## Table of longitudinal speed of sound, Debye temperature, mean nearest-neighbour distance and formation energy for crystals that contain zinc

The table below lists the longitudinal speed of sound, Debye temperature, mean nearest-neighbour distance and formation energy of 13 crystals that contain zinc, which I calculated with PET-OMAD-S in UPET.

| crystal | structure | longitudinal speed of sound (km/s) | elastic Debye temperature (K) | mean nearest-neighbour distance (Å) | formation energy (eV/atom) |
|---|---|---|---|---|---|
| ZnGeN2 | R-3m | 6.9 | 591.68 | 2.08 | 0.04 |
| Zn2Cu4SiGeS8 | C2 | 5.5 | 362.89 | 2.23 | -0.55 |
| Zn4CdS5 | I-4m2 | 5.0 | 315.63 | 2.34 | -0.78 |
| Zn2CdS3 | P3m1 | 4.8 | 295.11 | 2.35 | -0.74 |
| MgZn2Se3 | I-4m2 | 4.3 | 252.51 | 2.47 | -0.84 |
| ZnSnAs2 | I-42d | 4.2 | 260.09 | 2.49 | -0.15 |
| ZnPt6Sn | Fm-3m | 4.1 | 264.30 | 2.78 | -0.37 |
| Cu2ZnSnSe4 | I-42m | 4.1 | 241.47 | 2.42 | -0.36 |
| ZnCdHgS3 | Imm2 | 4.0 | 223.12 | 2.43 | -0.53 |
| Zn3CdTeSe3 | R3m | 4.0 | 232.98 | 2.50 | -0.56 |
| ZnInAsTe | R3m | 3.8 | 222.88 | 2.53 | -0.29 |
| Mg2ZnCdHg2Te6 | Pmn2_1 | 3.1 | 153.73 | 2.75 | -0.44 |
| LuZnSn | half-Heusler | 3.1 | 158.17 | 2.80 | -0.40 |

In this set, the Debye temperature is highest for ZnGeN2 and lowest for Mg2ZnCdHg2Te6. Crystals with a higher Debye temperature tend to have a higher longitudinal speed of sound as well, although the trend is not without exceptions. The tendency does not hold for ZnPt6Sn and MgZn2Se3. The Debye temperature of ZnPt6Sn is higher (264.30 K, against 252.51 K for MgZn2Se3). Its longitudinal speed of sound is lower (4.1 km/s, against 4.3 km/s).